Consider 14 point defects in crystals that contain selenium. For each of them, density of states near the Fermi level and distance to the site's neighbours were calculated with r2SCAN+D3(BJ), using VASP, and the results are collected in the table.

```
crystal      crystal structure                      defect  DOS within 0.4 eV of the Fermi level (states/eV per atom)  mean distance to neighbours (Å)
TaWSe2S2                  P3m1                       25% P                                                       0.23                            2.295
Mo4Te5Se3                   Pm                       20% P                                                       0.32                            2.396
ZrPt2Se6                 P-3m1  As-doped, cell of 36 atoms                                                       0.18                            2.511
Ta2Se                   P4/nmm   S-doped, cell of 24 atoms                                                       0.51                            2.568
Pt3TeSe5                  P3m1                      20% Cl                                                       0.42                            2.619
PtSeS                     P3m1                    8.33% Sb                                                       0.17                            2.633
ZrHf2Te3Se3               P3m1                    16.7% Cl                                                       0.24                            2.690
Pt2TeSe3                  P3m1                      3.7% I                                                       0.32                            2.725
NbW2MoSe8                P-6m2                    12.5% Bi                                                       0.30                            2.743
Mo2Te3Se                    Pm                    16.7% Bi                                                       0.41                            2.854
Zr2TiSe6                  C2/m  La-doped, cell of 27 atoms                                                       0.25                            2.910
ZrTiSe4                   P2/m  Bi-doped, cell of 24 atoms                                                       0.33                            2.945
NbWSe4                   P-6m2                    6.25% Bi                                                       0.32                            3.010
ZrHfTe2Se2                P3m1                      25% Bi                                                       0.23                            3.149
```

Reading down the column, ZrHfTe2Se2 with 25% Bi has the largest distance to the site's neighbours, 3.149 Å, and TaWSe2S2 with 25% P the smallest, 2.295 Å. Within this table, density of states near the Fermi level and distance to the site's neighbours show no clear relation.